# Calculated band gap on the k-point mesh, net spin moment per atom and volume per atom for crystals of space group C2 that contain oxygen

For 9 crystals of space group C2 that contain oxygen, band gap on the k-point mesh, net spin moment per atom and volume per atom were calculated with PBE+U, using VASP. The table gives the results. Zero stands for any gap under 0.1 eV.

| crystal | gap on the k-point mesh (eV) | net moment per atom (μB) | volume per atom (Å³) |
|---|---|---|---|
| Li5Fe5Co2O12 | 1.4 | 1.292 | 9.4 |
| SrLaFe4O7 | 0.5 | 0.000 | 14.7 |
| Li5Mn5Ni2O12 | 0.7 | 1.000 | 9.3 |
| V5Ag7O12 | 0.0 | 0.333 | 12.3 |
| Sr6Y2V4O15 | 1.5 | 0.000 | 15.2 |
| SrYCo4O7 | 0.2 | 0.000 | 13.3 |
| Li5Ni5Sn2O12 | 0.2 | 0.375 | 9.6 |
| NaNbVO4 | 0.9 | 0.214 | 13.0 |
| LiV2GaO7 | 2.8 | 0.000 | 12.4 |

No clear link between band gap on the k-point mesh and net spin moment per atom appears here. The band gap on the k-point mesh ranges from 0.0 eV for V5Ag7O12 to 2.8 eV for LiV2GaO7.